## Elastic constant C44 and elastic constant C12 for a set of crystals of space group F-43m

We have now completed PET-OMAD-S calculations in UPET 0.3.1 for 9 crystals of space group F-43m, and the table below gives the resulting elastic constant C44 and elastic constant C12 for each of them.

```
crystal   C44 (GPa)  C12 (GPa)
TaAgPtRu     118.22      252.9
TaRuWMo      109.35      208.1
Zr5SiN8      112.99      160.4
LiCuRhBi      28.82      106.5
Li2GaIr       69.61       90.5
LiMgPtSn      71.85       80.3
MoTeS         19.80       55.3
CaLiAlAg      15.88       41.1
Na2AuSn       23.77       37.7
```

In most cases, the crystals whose elastic constant C44 is higher are also those whose elastic constant C12 is higher. The comparison between LiMgPtSn and LiCuRhBi runs the other way. Although the elastic constant C44 of LiMgPtSn is higher, at 71.85 GPa against 28.82 GPa, its elastic constant C12 is lower, at 80.3 GPa against 106.5 GPa. The highest elastic constant C44 in the table belongs to TaAgPtRu (118.22 GPa), and the lowest to CaLiAlAg (15.88 GPa).